Listed here are 9 films that contain gallium together with their minimum direct gap, ionisation energy and electron affinity. The values come from HSE06@PBE calculations run in GPAW. These calculations start from structures that had already been relaxed with r2SCAN.

```json
[
  {"crystal": "Li3AlGa2Se3S3(010)", "crystal structure": "Cm", "film": "5.5 Å", "minimum direct gap (eV)": 2.6, "ionisation energy (eV)": 5.68, "electron affinity (eV)": 3.08},
  {"crystal": "Al2GaAsP2(010)", "crystal structure": "Imm2", "film": "3.9 Å", "minimum direct gap (eV)": 2.9, "ionisation energy (eV)": 6.11, "electron affinity (eV)": 3.28},
  {"crystal": "AlGaS3(010)", "crystal structure": "Cc", "film": "6.4 Å", "minimum direct gap (eV)": 3.3, "ionisation energy (eV)": 6.69, "electron affinity (eV)": 3.41},
  {"crystal": "GaAgSe2(110)", "crystal structure": "I-42d", "film": "4.2 Å", "minimum direct gap (eV)": 3.5, "ionisation energy (eV)": 6.71, "electron affinity (eV)": 3.49},
  {"crystal": "GaP(11-20)", "crystal structure": "wurtzite", "film": "7.7 Å", "minimum direct gap (eV)": 2.6, "ionisation energy (eV)": 5.97, "electron affinity (eV)": 3.51},
  {"crystal": "GaIn2AsP2(010)", "crystal structure": "Imm2", "film": "12.3 Å", "minimum direct gap (eV)": 1.5, "ionisation energy (eV)": 5.33, "electron affinity (eV)": 3.82},
  {"crystal": "AlGa2AsP2(11-20)", "crystal structure": "P3m1", "film": "7.9 Å", "minimum direct gap (eV)": 2.2, "ionisation energy (eV)": 5.78, "electron affinity (eV)": 3.88},
  {"crystal": "GaInP2(11-20)", "crystal structure": "P3m1", "film": "6.0 Å", "minimum direct gap (eV)": 2.1, "ionisation energy (eV)": 5.95, "electron affinity (eV)": 4.18},
  {"crystal": "GaTlTe2(100)", "crystal structure": "I4/mcm", "film": "4.2 Å", "minimum direct gap (eV)": 1.3, "ionisation energy (eV)": 5.56, "electron affinity (eV)": 4.26}
]
```

Among these crystals, GaTlTe2(100) has the largest electron affinity (4.26 eV) and Li3AlGa2Se3S3(010) the smallest (3.08 eV). In most cases, a crystal whose electron affinity is larger has a smaller minimum direct gap.

The trend does not hold for GaAgSe2(110) and Li3AlGa2Se3S3(010). Although GaAgSe2(110) has a larger electron affinity (3.49 eV versus 3.08 eV), its minimum direct gap is larger, at 3.5 eV compared with 2.6 eV. For GaAgSe2(110) and GaP(11-20), the electron affinity is almost the same (3.49 eV against 3.51 eV), whereas the minimum direct gap differs clearly (3.5 eV against 2.6 eV).